### The volume per atom, linear thermal expansion coefficient at 300 K and lattice thermal conductivity at 300 K of crystals that contain oxygen

For 8 crystals that contain oxygen, the table gives the volume per atom, linear thermal expansion coefficient at 300 K and lattice thermal conductivity at 300 K. The values come from calculations with PBEsol, carried out in Quantum ESPRESSO.

```
crystal,volume per atom (Å³),linear thermal expansion at 300 K (×10⁻⁶/K),lattice thermal conductivity at 300 K (W/(m K))
KLaO2 (R-3m),18.2,14,4.8
NaScO2 (R-3m),11.6,13,11.7
LiNbO2 (P6_3/mmc),9.4,11,21.5
Ba2MgWO6 (Fm-3m),13.2,10,6.3
CaZnC2O6 (R-3),10.6,9,3.9
BPO4 (I-4),10.7,7,47.4
InAgO2 (R-3m),14.6,7,17.6
CaSiO3 (R-3c),13.6,6,5.0
```

The linear thermal expansion coefficient at 300 K ranges from 6 ×10⁻⁶/K for CaSiO3 to 14 ×10⁻⁶/K for KLaO2. No clear trend links the lattice thermal conductivity at 300 K to the linear thermal expansion coefficient at 300 K here.